Minimum direct gaps of crystals of three elements

This table lists the minimum direct gaps of 9 crystals of three elements, which I calculated with DD-r2SCANH in VASP. Before these calculations, the crystal structures were relaxed with r2SCAN. Note on the mean atomic mass: it is derived from the formula, not from the calculations.

```
crystal,minimum direct gap (eV),mean atomic mass (u)
SrSiO3 (cubic perovskite),6.943,32.74
LiNbO3 (R-3),6.510,29.57
Hf3SnO8 (Cmmm),4.416,65.18
YBiO3 (P-3m1),3.816,69.18
CdTiO3 (I4/mcm),3.381,41.65
MgCdO2 (R3m),2.770,42.18
ScInN2 (C2/m),2.538,46.95
ZrPtGe (half-Heusler),2.427,119.64
CsCd4P3 (P4/mmm),1.175,84.43
```

Of all the crystals here, SrSiO3 has the largest minimum direct gap (6.943 eV) and CsCd4P3 the smallest minimum direct gap (1.175 eV). I see a tendency for crystals with a larger minimum direct gap to have a lower mean atomic mass, with some exceptions. Compare Hf3SnO8 with CdTiO3. With 4.416 eV against 3.381 eV, Hf3SnO8 has a larger minimum direct gap, yet its mean atomic mass of 65.18 u is higher than the 41.65 u of CdTiO3. The tendency likewise fails for YBiO3 against MgCdO2. The minimum direct gap is larger for YBiO3 (3.816 eV) than for MgCdO2 (2.770 eV), while the mean atomic mass is higher for YBiO3 (69.18 u) than for MgCdO2 (42.18 u).